All values in the table were calculated with PET-MAD-S 1.6 using UPET. They cover the minimum optical phonon frequency and lattice parameter a of 9 crystals with the Heusler structure.

```
crystal  min. optical phonon at Γ (cm⁻¹)   a (Å)
Li2CdSb                               63  6.7654
Ag2AuSn                               72  6.7479
TiTaCu2                               82  6.1526
LiAg2Ge                               93  6.3662
ScZn2Au                              114  6.3596
Li2MgPb                              129  6.7645
LiCdPd2                              130  6.2815
TaCu2W                               133  6.0909
LiGa2Pd                              136  6.1181
```

The largest lattice parameter a belongs to Li2CdSb and the smallest lattice parameter a to TaCu2W. Crystals with a higher minimum optical phonon frequency tend to have a smaller lattice parameter a. Li2MgPb and TiTaCu2 do not follow this: Li2MgPb has the higher minimum optical phonon frequency (129 cm⁻¹ against 82 cm⁻¹), but its lattice parameter a is larger (6.7645 Å against 6.1526 Å).